## Surface energy and band gap of films that contain oxygen

Each of the 11 films that contain oxygen in the table was calculated with PBE in FLEUR, and the columns give the surface energy and band gap that came out.

| crystal | crystal structure | film | surface energy (J/m²) | band gap (eV) |
|---|---|---|---|---|
| SiO2(100) | rutile | 6.4 Å | 0.950 | 4.57 |
| LiAlO2(11-20) | R-3m | 12.7 Å | 1.958 | 3.58 |
| MgO(001) | rock salt | 4.3 Å | 0.872 | 3.36 |
| Li2O(111) | antifluorite | 10.7 Å | 0.536 | 3.16 |
| ZrO2(100) | P4_2/nmc | 9.1 Å | 1.311 | 2.91 |
| NaLuO2(001) | I4_1/amd | 7.5 Å | 0.737 | 2.82 |
| CaO(110) | rock salt | 5.1 Å | 1.621 | 1.42 |
| CaPbO2(100) | Pmma | 9.8 Å | 0.281 | 1.30 |
| MgZnO2(110) | P4/mmm | 4.3 Å | 0.711 | 1.22 |
| ZnO(110) | rock salt | 9.2 Å | 1.348 | 0.00 |
| MnO(110) | rock salt | 9.4 Å | 1.097 | 0.00 |

Taken side by side, the surface energy and the band gap of these crystals scatter without a clear pattern.